# Effective hole mass, formation energy and mean nearest-neighbour distance of crystals of space group P3m1 that contain hydrogen

Let's start with the table. It has 6 crystals of space group P3m1 that contain hydrogen, and the effective hole mass, formation energy and mean nearest-neighbour distance for each come from calculations with r2SCAN in the unnamed plane-wave code.

\begin{tabular}{lrrr}
\hline
crystal & hole mass (mₑ) & formation energy (eV/atom) & mean nearest-neighbour distance (Å) \\
\hline
KLuMgH6 & 0.40 & -0.27 & 2.01 \\
KLuCdH6 & 0.40 & -0.09 & 2.06 \\
Sr4AlGa3Si4H4 & 0.79 & -0.52 & 2.10 \\
Sr4Al3GaSi4H4 & 0.94 & -0.52 & 2.11 \\
RbGaSbH & 0.13 & -0.43 & 2.17 \\
La2HSeSF & 1.35 & -2.60 & 2.63 \\
\hline
\end{tabular}

There's a tendency here in the other direction. Where the formation energy is higher, the mean nearest-neighbour distance is usually smaller. Against the trend, RbGaSbH has a higher formation energy than Sr4AlGa3Si4H4, -0.43 eV/atom against -0.52 eV/atom, and a mean nearest-neighbour distance that is larger, 2.17 Å against 2.10 Å. Among these crystals, La2HSeSF has the largest mean nearest-neighbour distance, 2.63 Å, while KLuMgH6 has the smallest, 2.01 Å.